I used the unnamed code with r2SCAN+D3(BJ) to calculate the band gap and mean nearest-neighbour distance of 17 crystals that contain carbon. The table collects the results.

```
crystal     structure  band gap (eV)  mean nearest-neighbour distance (Å)
Y3Ti3Al2C2       P4mm           0.00                                 2.35
ScC         rock salt           0.00                                 2.33
Zr2NbC3         P-3m1           0.00                                 2.29
Zr3CN2          P-3m1           0.00                                 2.29
YRh3C           Pm-3m           0.00                                 2.24
Mg3RuC4          Immm           0.00                                 1.80
C4S3N5            P-1           0.00                                 1.43
HC4BrN            P-1           1.62                                 1.34
TeH6C8           P2_1           2.20                                 1.22
TeH8C13          P2/c           2.26                                 1.20
H7C14N2F          P-1           0.26                                 1.18
H6C8O            P2_1           2.95                                 1.17
H4SeCN2        Pmc2_1           3.21                                 1.16
H3C5           P2_1/c           2.63                                 1.16
H4SeCN2       P-42_1m           3.67                                 1.16
H11C16N3          P-1           1.96                                 1.16
H3C4N             P-1           0.18                                 1.15
```

I find that a larger mean nearest-neighbour distance usually goes with a smaller band gap here. The tendency does not hold for TeH8C13 and H3C4N. The mean nearest-neighbour distance of TeH8C13 is larger (1.20 Å against 1.15 Å), but its band gap (2.26 eV) is larger than that of H3C4N (0.18 eV).